For this exercise we computed the density and formation energy of 14 crystals of space group P2/m that contain gold with PBE, using VASP 6.6.1, and collected the results in the following table.

| crystal | density (g/cm³) | formation energy (eV/atom) |
|---|---|---|
| AlAuSb4O12 | 6.71 | -1.2862 |
| ZnGaAuAs2 | 7.73 | 0.0530 |
| Cu2AuPdSn4 | 9.00 | -0.1701 |
| CuAgAu2Sn4 | 9.54 | -0.1074 |
| In6CoCu2Au3 | 9.61 | -0.0528 |
| In6Co2CuAu3 | 9.71 | -0.0266 |
| NiAgAu2Sn4 | 9.77 | -0.1522 |
| Ni3Ag3Au2Sn4 | 10.29 | -0.0347 |
| NiAu3Sn4 | 10.57 | -0.1912 |
| Au3PdSn4 | 10.59 | -0.2695 |
| Co3Ag3Au2Sn4 | 10.70 | 0.1011 |
| LaAlAu3Si | 10.93 | -0.5558 |
| LaAlGaAu3 | 11.23 | -0.6248 |
| Au3Pd2Pt2Rh | 16.66 | 0.0229 |

The formation energy is highest for Co3Ag3Au2Sn4, at 0.1011 eV/atom, and lowest for AlAuSb4O12, at -1.2862 eV/atom. For this set of crystals, the formation energy neither rises nor falls in any recognisable way with the density. A mean formation energy of -0.8223 eV/atom is found for the 3 crystals that contain aluminium, against -0.0752 eV/atom for all the others.